Below are 7 crystals of space group I2_12_12_1 that contain arsenic with their lattice parameter b and lattice parameter c, calculated with r2SCAN using GPAW 26.7.0.

| crystal | b (Å) | c (Å) |
|---|---|---|
| HgSiSbAs | 6.1907 | 11.558 |
| CdAsP | 7.6240 | 8.152 |
| ZnSiAsP | 5.5016 | 10.709 |
| AlGaAsP | 5.5825 | 11.142 |
| MgSiSbAs | 6.2149 | 11.261 |
| CdSiSbAs | 6.1874 | 11.499 |
| ZnSiSbAs | 5.8508 | 11.448 |

Knowing the lattice parameter c of a crystal in this table says little about its lattice parameter b. Swapping one element for the next one down its group raises the lattice parameter c each time: ZnSiSbAs 11.448 Å, CdSiSbAs 11.499 Å, HgSiSbAs 11.558 Å. A calculation like this says nothing about whether each crystal can be made. A few of them are known only on paper.